**Calculated effective electron mass and minimum direct gap for crystals of three elements**

This table covers 10 crystals of three elements. It shows effective electron mass and minimum direct gap. Each value is a PBE result from SIESTA. Structure relaxation was done separately, with r2SCAN.

| crystal | structure | electron mass (mₑ) | minimum direct gap (eV) |
|---|---|---|---|
| ScInO3 | R-3c | 0.356 | 2.05 |
| Sc4InN5 | C2/m | 0.407 | 1.34 |
| Hf3SnO8 | P-4m2 | 0.444 | 2.64 |
| Ag3PS3 | R3c | 0.451 | 1.75 |
| AgSbS2 | C2/c | 0.601 | 1.53 |
| Zr3Ge3N8 | C2 | 0.683 | 1.57 |
| LaNbO4 | Cmmm | 0.730 | 2.30 |
| HfWO5 | Pmn2_1 | 0.758 | 0.96 |
| NaAg7O4 | R-3m | 2.473 | 0.64 |
| ScBiO4 | I-4 | 2.490 | 2.24 |

Effective electron mass and minimum direct gap do not follow each other in any clear way in this set. The 3 crystals that contain silver have a mean minimum direct gap of 1.31 eV. The others average 1.87 eV.